# Calculated distance to the site's neighbours, substitution energy and change in volume per atom of zinc-doped crystals

The table below lists the distance to the site's neighbours, substitution energy and change in volume per atom of 12 zinc-doped crystals, all calculated with PBEsol in the unnamed code.

| crystal | crystal structure | defect | mean distance to neighbours (Å) | substitution energy (eV) | change in volume (%) |
|---|---|---|---|---|---|
| Li2FeCoO4 | R-3m | Zn-doped, cell of 32 atoms | 2.065 | 2.67 | 3.085 |
| Al3GaO6 | Cm | Zn-doped, cell of 30 atoms | 2.076 | 6.06 | 1.891 |
| Li4FeCuCl8 | C2/m | Zn-doped, cell of 28 atoms | 2.448 | 1.74 | 0.629 |
| ThRhSi3 | I4mm | Zn-doped, cell of 25 atoms | 2.522 | 0.54 | 0.456 |
| BaMgAgGe2 | I-4m2 | Zn-doped, cell of 45 atoms | 2.683 | 0.67 | 0.071 |
| LaGa2PtIr | Cmme | Zn-doped, cell of 30 atoms | 2.512 | 0.93 | 0.040 |
| YGa3Pt | I-4m2 | Zn-doped, cell of 25 atoms | 2.480 | 0.39 | -0.112 |
| Al4Ga3P7 | R3m | Zn-doped, cell of 42 atoms | 2.349 | 1.07 | -0.183 |
| GaIn | CsCl type | Zn-doped, cell of 32 atoms | 2.990 | 0.12 | -0.442 |
| Ga2AgAsSe2 | I-4m2 | Zn-doped, cell of 30 atoms | 2.436 | 0.38 | -0.531 |
| Ga2Ag2TeSe3 | Fmm2 | Zn-doped, cell of 32 atoms | 2.492 | 0.12 | -0.634 |
| CaF2 | fluorite | Zn-doped, cell of 24 atoms | 2.284 | 5.53 | -1.074 |

In most cases, a crystal whose distance to the site's neighbours is larger has a lower substitution energy. Not every pair follows this. The substitution energy of Zn-doped LaGa2PtIr (0.93 eV) is higher than that of Zn-doped Ga2AgAsSe2 (0.38 eV), even though Zn-doped LaGa2PtIr has a larger distance to the site's neighbours, 2.512 Å against 2.436 Å. Zn-doped BaMgAgGe2 and Zn-doped Ga2Ag2TeSe3 form another exception: Zn-doped BaMgAgGe2 has the larger distance to the site's neighbours (2.683 Å against 2.492 Å), yet its substitution energy of 0.67 eV is higher than that of Zn-doped Ga2Ag2TeSe3, which is 0.12 eV. Although Zn-doped Li2FeCoO4 and Zn-doped Al3GaO6 are almost level in distance to the site's neighbours (2.065 Å against 2.076 Å), the substitution energy of Zn-doped Li2FeCoO4 is 2.67 eV and that of Zn-doped Al3GaO6 is 6.06 eV.

The defects are neutral, and their energies are for atoms exchanged with the pure elements.